The change in volume per atom and distance to the site's neighbours of 16 point defects in crystals that contain tin, calculated at the PBEsol level with VASP 6.6.1, are listed in the table.

\begin{tabular}{lrrrr}
\hline
crystal & crystal structure & defect & change in volume (\%) & mean distance to neighbours (Å) \\
\hline
Si4Ge3Sn2C3 & P3m1 & 11.1\% N & 0.3 & 1.835 \\
Cu3Sn4O12 & Im-3 & 25\% Ge & -4.3 & 1.926 \\
SnC & P6\_3mc & Fe-doped, cell of 32 atoms & -2.1 & 1.938 \\
Sc2ZnSnO6 & R3 & 8.33\% N & 0.8 & 2.169 \\
Si3Sn & P2/m & 4.17\% P & -0.5 & 2.467 \\
Sn4Se3S5 & R3m & Nb-doped, cell of 24 atoms & -0.9 & 2.540 \\
Cu2ZnSnSe4 & I-42m & Hg-doped, cell of 32 atoms & 2.9 & 2.637 \\
Sn & diamond & Ga-doped, cell of 32 atoms & -1.5 & 2.650 \\
Si5Ge6Sn & Pmm2 & Sb-doped, cell of 24 atoms & 2.0 & 2.692 \\
Au3Sn2Sb4 & P-3m1 & 6.25\% Ga & -1.0 & 2.799 \\
CdSnAs2 & R-3m & In-doped, cell of 28 atoms & -0.2 & 2.819 \\
Sn2Pb3Se4S & R3m & 8.33\% P & -1.0 & 2.885 \\
Ge4SnTe5 & Cm & Sb-doped, cell of 30 atoms & -1.2 & 2.887 \\
Sn2TeS & R-3m & Bi-doped, cell of 28 atoms & 0.4 & 3.018 \\
Ag2AuSn & P3m1 & 12.5\% Cd & 1.7 & 3.046 \\
SnPb4Te5 & R-3m & 8.33\% In & -0.8 & 3.144 \\
\hline
\end{tabular}

For the crystals considered here, distance to the site's neighbours and change in volume per atom vary largely independently of each other. The largest change in volume per atom is found for Hg-doped Cu2ZnSnSe4 (2.9 %), the smallest for Cu3Sn4O12 with 25% Ge (−4.3 %).